Crystals of space group Pmm2 that contain sulfur: lattice parameter a, maximum zone-centre phonon frequency without LO shift and minimum optical phonon frequency

What this table holds is the lattice parameter a, maximum zone-centre phonon frequency without LO shift and minimum optical phonon frequency of 15 crystals of space group Pmm2 that contain sulfur. None of it is measured: every value comes from PBE calculations run in CP2K 2026.2.

```
crystal,a (Å),"max. phonon at Γ, no LO shift (cm⁻¹)",min. optical phonon at Γ (cm⁻¹)
ZrSbS2,3.30,331.2,-57.01
ZrMoS2,3.33,374.8,119.33
ZnGeCS,3.38,661.9,128.92
CdGeCS,3.40,660.6,94.93
CaGeCS,3.43,598.9,88.66
YCuSO,3.91,452.9,71.05
ScTi2TlS6,3.94,423.4,32.57
CsAlTeS,3.95,386.3,35.17
ZnCdSeS,4.09,250.9,-90.97
PbSnS2,4.19,126.8,-78.21
LiScTeS,4.25,385.9,75.85
Pb2SeS,4.31,105.1,-36.93
Sn4Te2SeS,4.37,172.6,-96.05
Zr2HfNbS8,4.37,376.0,-103.01
CdHgTeS,4.48,239.5,16.11
```

Of all the crystals here, the maximum zone-centre phonon frequency without LO shift is highest for ZnGeCS (661.9 cm⁻¹) and lowest for Pb2SeS (105.1 cm⁻¹). The maximum zone-centre phonon frequency without LO shift and the minimum optical phonon frequency go the same way on the whole, in that the higher the one, the higher the other, as a rule rather than without fail. The tendency does not hold for every pair. Zr2HfNbS8 has the higher maximum zone-centre phonon frequency without LO shift (376.0 cm⁻¹ against 105.1 cm⁻¹ for Pb2SeS), yet its minimum optical phonon frequency of -103.01 cm⁻¹ is lower than that of Pb2SeS, at -36.93 cm⁻¹.

The phonon frequencies here follow a convention worth spelling out: a negative value marks an imaginary frequency, and an imaginary frequency says the structure can't stay stable in this form. Whether all of these crystals can be made is not something this kind of calculation shows, and some of them exist only on paper.